**Calculated Young's modulus and density of crystals that contain carbon**

Calculations with r2SCAN in VASP yield the Young's modulus and density of 6 crystals that contain carbon, which the table collects.

\begin{tabular}{lrrr}
\hline
crystal & structure & Young's modulus (GPa) & density (g/cm³) \\
\hline
Zr3VC4 & Pm-3m & 422 & 6.37 \\
Mo3P2C & R32 & 365 & 7.64 \\
SiSnC2 & P6\_3mc & 298 & 5.38 \\
Ge3C & P-4m2 & 183 & 5.63 \\
Ge7C & P-43m & 145 & 5.44 \\
Hf3TaC4 & Pm-3m & 508 & 13.18 \\
\hline
\end{tabular}

No crystal here exceeds Hf3TaC4 in density, and none falls below SiSnC2. Crystals with a higher Young's modulus tend to have a higher density as well, though not without exception. Zr3VC4 and Mo3P2C go against this tendency: Zr3VC4 has the higher Young's modulus of the two (422 GPa against 365 GPa), yet its density, 6.37 g/cm³, is lower than that of Mo3P2C, 7.64 g/cm³.